The table gives volume per atom, lattice parameter c and lattice parameter b for 13 crystals of space group Fmm2 that contain tin, calculated with GFN1-xTB in tblite. Unlike the other columns, mean atomic mass is taken from the formula, not calculated.

| crystal | volume per atom (Å³) | mean atomic mass (u) | c (Å) | b (Å) |
|---|---|---|---|---|
| SiSn3 | 32.1 | 96.1 | 10.68 | 10.766 |
| SiGe4Sn3 | 26.2 | 84.3 | 12.15 | 8.568 |
| Ge3Sn | 27.3 | 84.1 | 10.35 | 10.011 |
| Si2Ge4SnPb | 26.6 | 84.1 | 11.91 | 8.501 |
| Si2Ge3Sn3 | 26.6 | 78.8 | 11.86 | 8.487 |
| SiGe2Sn | 26.7 | 73.0 | 10.16 | 9.988 |
| Si4GeSn3 | 25.6 | 67.6 | 11.76 | 8.446 |
| Si2GeSn | 25.9 | 61.9 | 10.32 | 9.817 |
| Si3Ge4Sn | 24.2 | 61.7 | 11.47 | 8.228 |
| Si4Ge3Sn | 23.8 | 56.1 | 11.42 | 8.187 |
| Si3Sn | 25.4 | 50.7 | 10.29 | 9.777 |
| Co2Ni2Si7Sn | 14.4 | 45.9 | 11.14 | 7.894 |
| Si9Ge2Sn | 24.2 | 43.1 | 10.01 | 11.993 |

Mean atomic mass and volume per atom tend to rise together in this table. An exception is SiGe4Sn3. Its mean atomic mass, 84.3 u, is higher than that of SiGe2Sn, 73.0 u, but its volume per atom, 26.2 Å³, is smaller than the 26.7 Å³ of SiGe2Sn. Volume per atom ranges from 14.4 Å³ for Co2Ni2Si7Sn to 32.1 Å³ for SiSn3.